**Table of gap between filled and empty levels and substitution energy for point defects in crystals that contain nitrogen**

Calculations with HSE06 in the unnamed plane-wave code give the gap between filled and empty levels and substitution energy for each of the 10 point defects in crystals that contain nitrogen in the table.

```
crystal,crystal structure,defect,gap between filled and empty levels (eV),substitution energy (eV)
Si2N2O,Cmc2_1,"Se-doped, cell of 60 atoms",5.970,4.8
AgBC4N4,P-43m,"P-doped, cell of 40 atoms",5.159,1.6
ZnCN2,I-42d,"Hg-doped, cell of 48 atoms",4.139,2.5
MgSiN2,Pna2_1,"F-doped, cell of 32 atoms",3.901,1.1
CN,Pnnm,"Se-doped, cell of 64 atoms",2.366,9.5
TaNO,P2_1/c,"As-doped, cell of 48 atoms",1.986,6.1
Ba3ZnN2O,P4/mmm,"P-doped, cell of 28 atoms",1.638,-0.8
YN,rock salt,"La-doped, cell of 54 atoms",1.078,1.5
MgGeN2,Pna2_1,"Bi-doped, cell of 32 atoms",0.957,4.6
SiN2,Pa-3,"Zn-doped, cell of 48 atoms",0.788,6.5
```

With 5.970 eV, the gap between filled and empty levels of Se-doped Si2N2O is the largest in the table. The gap between filled and empty levels of Zn-doped SiN2, 0.788 eV, is the smallest. Comparing the substitution energy with the gap between filled and empty levels, no clear pattern appears in these data.

The energies are for neutral defects, where atoms are exchanged with the pure elements.